We calculated the minimum direct gap, ionisation energy and electron affinity of 14 films with (001) faces with SCAN in VASP 6.6.1. The table gives the values. The crystal structures had been relaxed beforehand with PBE.

\begin{tabular}{lrrrrr}
\hline
crystal & crystal structure & film & minimum direct gap (eV) & ionisation energy (eV) & electron affinity (eV) \\
\hline
ZrO2(001) & I4\_1/amd & 13.5 Å & 3.7 & 6.2 & 2.612 \\
PbCO3(001) & Pnma & 17.1 Å & 3.7 & 6.3 & 2.639 \\
ZrHfO4(001) & P2\_1/c & 10.8 Å & 4.0 & 6.8 & 2.821 \\
TlI(001) & rock salt & 10.7 Å & 2.7 & 5.7 & 2.965 \\
PbS(001) & rock salt & 15.0 Å & 1.1 & 4.6 & 3.548 \\
CaWO4(001) & I4\_1/a & 8.6 Å & 4.3 & 8.0 & 3.666 \\
PbSe(001) & rock salt & 15.5 Å & 1.0 & 4.8 & 3.794 \\
Si(001) & diamond & 12.3 Å, H-capped & 1.4 & 5.2 & 3.832 \\
SnTe(001) & rock salt & 9.6 Å & 0.3 & 4.2 & 3.917 \\
Ga2Ge2O7(001) & C2/c & 4.6 Å & 3.2 & 7.2 & 4.113 \\
SiGeO4(001) & P2\_1/c & 9.4 Å & 3.2 & 7.6 & 4.398 \\
MgC2(001) & I4/mmm & 14.1 Å & 2.8 & 7.1 & 4.460 \\
SiO2(001) & – & 9 Å, O at the surface & 4.0 & 8.5 & 4.494 \\
TiO2(001) & Pbcn & 7.4 Å & 2.5 & 7.0 & 4.505 \\
\hline
\end{tabular}

The ionisation energy and the minimum direct gap mostly rose together: crystals with a higher ionisation energy generally showed a larger minimum direct gap. The tendency did not hold for SiGeO4(001) and ZrHfO4(001). Although the ionisation energy of SiGeO4(001) was higher (7.6 eV, compared with 6.8 eV), its minimum direct gap came out smaller (3.2 eV, compared with 4.0 eV). A mean ionisation energy of 7.2 eV was found for the 8 crystals that contain oxygen, and one of 5.3 eV for all others.